Calculated density of states near the Fermi level and mean nearest-neighbour distance of crystals of space group P3m1 that contain tin

Table 1 gives calculated values of density of states near the Fermi level and mean nearest-neighbour distance for 12 crystals of space group P3m1 that contain tin. The calculations used PBEsol and were run in VASP 6.6.1.

| crystal | DOS within 0.2 eV of the Fermi level (states/eV per atom) | mean nearest-neighbour distance (Å) |
|---|---|---|
| Ag2AuSn | 0.30 | 2.88 |
| AgAu2Sn2 | 0.36 | 2.79 |
| AgAuPd2Sn2 | 0.33 | 2.78 |
| GeSnPb2 | 0.58 | 2.76 |
| TiSnTe | 0.62 | 2.75 |
| CuAg2Sn | 0.34 | 2.72 |
| TiSnSe | 0.59 | 2.63 |
| Ge5Sn2Pb | 0.26 | 2.58 |
| SiGeSn2 | 0.15 | 2.56 |
| TiSnS | 0.56 | 2.55 |
| Si5Ge2Sn | 0.13 | 2.40 |
| ZrVSnC | 1.15 | 2.17 |

ZrVSnC shows the highest density of states near the Fermi level in the table, with 1.15 states/eV per atom. Si5Ge2Sn lies at the other end, with 0.13 states/eV per atom. The table shows no clear relation between the mean nearest-neighbour distance and the density of states near the Fermi level. A similar mean nearest-neighbour distance does not imply a similar density of states near the Fermi level. SiGeSn2 and TiSnS have mean nearest-neighbour distances of 2.56 Å and 2.55 Å but densities of states near the Fermi level of 0.15 states/eV per atom and 0.56 states/eV per atom.